## Calculated density and mean nearest-neighbour distance for crystals that contain cadmium

The table summarizes the density and mean nearest-neighbour distance computed for 9 crystals that contain cadmium, using the PET-OMAD-S method as implemented in UPET 0.3.1. The mean atomic mass is not a calculated result but follows directly from the chemical formula.

| crystal | structure | mean atomic mass (u) | density (g/cm³) | mean nearest-neighbour distance (Å) |
|---|---|---|---|---|
| CdAu3 | Fm-3m | 176 | 16.656 | 2.83 |
| Cd5HgSe6 | P-3m1 | 103 | 7.636 | 2.81 |
| MgCd3O4 | Pm-3m | 53 | 7.175 | 2.31 |
| LiLaCdSb2 | Pmmm | 100 | 6.557 | 3.00 |
| MgCd7Si4 | P-43m | 77 | 5.983 | 2.75 |
| Zn5CdO6 | Cm | 45 | 5.948 | 1.98 |
| Zn2Cd3S5 | Cm | 63 | 4.667 | 2.40 |
| MgCd3SeS3 | R3m | 67 | 4.460 | 2.49 |
| ZnCdP4 | F222 | 50 | 4.215 | 2.30 |

A broad positive correlation between mean atomic mass and mean nearest-neighbour distance is observed, with a higher mean atomic mass mostly going together with a larger mean nearest-neighbour distance. An exception is provided by CdAu3 and LiLaCdSb2: CdAu3 has the higher mean atomic mass (176 u against 100 u), yet its mean nearest-neighbour distance is smaller (2.83 Å against 3.00 Å). With 3.00 Å, the mean nearest-neighbour distance of LiLaCdSb2 is the largest in the set. The smallest mean nearest-neighbour distance, 1.98 Å, is calculated for Zn5CdO6.